**Results for crystals that contain palladium: density of states near the Fermi level and formation energy**

The following table contains calculated density of states near the Fermi level and formation energy for 9 crystals that contain palladium. The calculations were done with PBE in Quantum ESPRESSO. The mean atomic mass in the table is not a result of the calculations but follows directly from the chemical formula.

| crystal | structure | DOS within 0.2 eV of the Fermi level (states/eV per atom) | mean atomic mass (u) | formation energy (eV/atom) |
|---|---|---|---|---|
| PdMoGe | P-62m | 0.87 | 91.67 | −0.10 |
| MnFe3Pd2Pt2 | P4mm | 0.68 | 103.18 | −0.18 |
| Fe2CoPd | P4/mmm | 0.67 | 69.26 | −0.04 |
| Ni2PdPt | R-3m | 1.56 | 104.72 | 0.00 |
| ScPdC2 | P4/nmm | 0.39 | 43.85 | −0.12 |
| AuPd2Ge | Heusler | 0.60 | 120.61 | −0.22 |
| Pd8PI | P-4 | 0.47 | 100.92 | −0.17 |
| CoPdPt2Si4 | Pm | 0.28 | 83.48 | −0.62 |
| NiPdRuSi6 | I4mm | 0.30 | 48.30 | −0.30 |

The density of states near the Fermi level and the formation energy mostly rise together in this table: a higher density of states near the Fermi level usually goes with a higher formation energy. The tendency does not hold for MnFe3Pd2Pt2 and ScPdC2. The density of states near the Fermi level of MnFe3Pd2Pt2 is higher (0.68 states/eV per atom, against 0.39 states/eV per atom for ScPdC2). Its formation energy is lower (−0.18 eV/atom, against −0.12 eV/atom). Ni2PdPt has the highest density of states near the Fermi level in the table, at 1.56 states/eV per atom, while the lowest density of states near the Fermi level, 0.28 states/eV per atom, belongs to CoPdPt2Si4.